## Crystals of three elements, density, mean nearest-neighbour distance and minimum direct gap

I calculated the density, mean nearest-neighbour distance and minimum direct gap of 13 crystals of three elements with PBE, using SIESTA, and collected the results in the table below. Note on the mean atomic mass: it is derived from the formula, not from the calculations.

```
crystal           density (g/cm³)  mean atomic mass (u)  mean nearest-neighbour distance (Å)  minimum direct gap (eV)
MgCdF4 (Cmmm)                4.34                    35                                2.064                     4.37
WSnO5 (Pm)                   6.55                    55                                1.923                     1.10
Ga4Te3S (Cmmm)               5.15                    87                                2.768                     0.18
KNbO3 (R-3)                  3.82                    36                                2.074                     3.89
AgBiS2 (R-3m)                6.99                    95                                2.806                     1.15
ScGaN2 (R-3m)                5.53                    36                                2.195                     2.62
AlBP2 (R3m)                  2.52                    25                                2.104                     1.43
ZrHfO4 (Pmmn)                8.04                    56                                2.078                     4.12
ZrHfO4 (R-3m)                8.31                    56                                2.206                     3.55
CdPb2Te3 (P-3m1)             7.52                   152                                3.191                     0.89
NbCu3S4 (P-43m)              3.96                    51                                2.351                     2.06
YGa4N5 (R-3m)                6.67                    44                                2.202                     0.61
ZnSnO3 (C2/m)                5.97                    46                                1.994                     0.49
```

I see a tendency for crystals with a higher mean atomic mass to have a higher density too, with some exceptions. Ga4Te3S has a higher mean atomic mass than YGa4N5 (87 u against 44 u), yet its density is lower (5.15 g/cm³ against 6.67 g/cm³). Its atoms taking up more room (27.96 Å³ per atom against 10.91 Å³ for YGa4N5) is what makes Ga4Te3S the less dense crystal, even with its heavier atoms. Density is simply the mean atomic mass divided by the volume per atom. Of all the crystals here, ZrHfO4 (R-3m) has the highest density (8.31 g/cm³) and AlBP2 the lowest density (2.52 g/cm³).

I expect the volumes from PBE to be slightly above measured values, and the densities therefore slightly below.